We have now calculated the band gap and surface energy for 11 films that contain selenium, using PBEsol in Quantum ESPRESSO, and the results are collected in the table.

| crystal | crystal structure | film | band gap (eV) | surface energy (J/m²) |
|---|---|---|---|---|
| Pb5SeS4(11-20) | R-3m | 6.3 Å | 0.00 | 0.62 |
| PdTeSe(11-20) | P3m1 | 7.8 Å | 0.00 | 0.84 |
| Pb5TeSe2S2(100) | I4mm | 8.6 Å | 0.76 | 0.29 |
| ZnCd4Se3S2(100) | Imm2 | 4.2 Å | 2.06 | 0.31 |
| PtTeSe(11-20) | P3m1 | 5.9 Å | 0.00 | 0.86 |
| CsInSe3(100) | P2_1/c | 8.0 Å | 1.76 | 0.08 |
| Te5Se(100) | C2 | 17.6 Å | 0.41 | 0.55 |
| TiCrSe2(11-20) | P-3m1 | 5.4 Å | 0.00 | 0.86 |
| CdSnTeSe(11-20) | R3m | 6.4 Å | 1.29 | 0.28 |
| FeSe(11-20) | NiAs type | 5.6 Å | 0.00 | 0.82 |
| InMo3Se3(0001) | P6_3/m | 6.7 Å | 0.00 | 1.05 |

None of the other crystals reaches the surface energy of InMo3Se3(0001), which is 1.05 J/m², and none goes below that of CsInSe3(100), which is 0.08 J/m². As a rough rule here, the higher the surface energy, the smaller the band gap. Compare ZnCd4Se3S2(100) with CdSnTeSe(11-20). The surface energy is higher for ZnCd4Se3S2(100) (0.31 J/m² against 0.28 J/m²), but the band gap of ZnCd4Se3S2(100) is larger (2.06 eV against 1.29 eV).